# Calculated gap between filled and empty levels and maximum atomic spin moment of point defects in crystals that contain hafnium

For 10 point defects in crystals that contain hafnium, the gap between filled and empty levels and maximum atomic spin moment were calculated with PBE using CP2K 2026.2, and the results are given in the table.

| crystal | crystal structure | defect | gap between filled and empty levels (eV) | max. spin moment of an atom (μB) |
|---|---|---|---|---|
| ZrHfTi2O8 | Cmm2 | O vacancy (site 4 of 4), cell of 23 atoms | 0.000 | 0.849 |
| Zr2HfTiO8 | P-42m | 6.25% N | 1.065 | 0.830 |
| HfSiC2 | R3m | Nb-doped, +2.25% biaxial strain in the (0001) plane, cell of 28 atoms | 0.000 | 0.197 |
| HfO2 | P2_1/c | N-doped, cell of 24 atoms | 0.805 | 0.844 |
| HfSiO4 | I4_1/amd | 12.5% Nb | 1.145 | 1.013 |
| HfTiO4 | Pmma | 12.5% N | 0.000 | 0.860 |
| Hf2GeO6 | C222 | 16.7% N | 0.365 | 0.917 |
| Zr3HfO8 | Pmm2 | V-doped, cell of 48 atoms | 0.497 | 1.042 |
| ZrHf3O8 | P1 | P-doped, cell of 24 atoms | 0.625 | 0.742 |
| HfTi3O8 | P2/m | 12.5% N | 0.090 | 0.852 |

Nearly matching maximum atomic spin moments (0.844 μB and 0.852 μB) are found for N-doped HfO2 and HfTi3O8 with 12.5% N, yet their gaps between filled and empty levels of 0.805 eV and 0.090 eV are clearly distinct. A clear correlation between maximum atomic spin moment and gap between filled and empty levels is not found in the present data.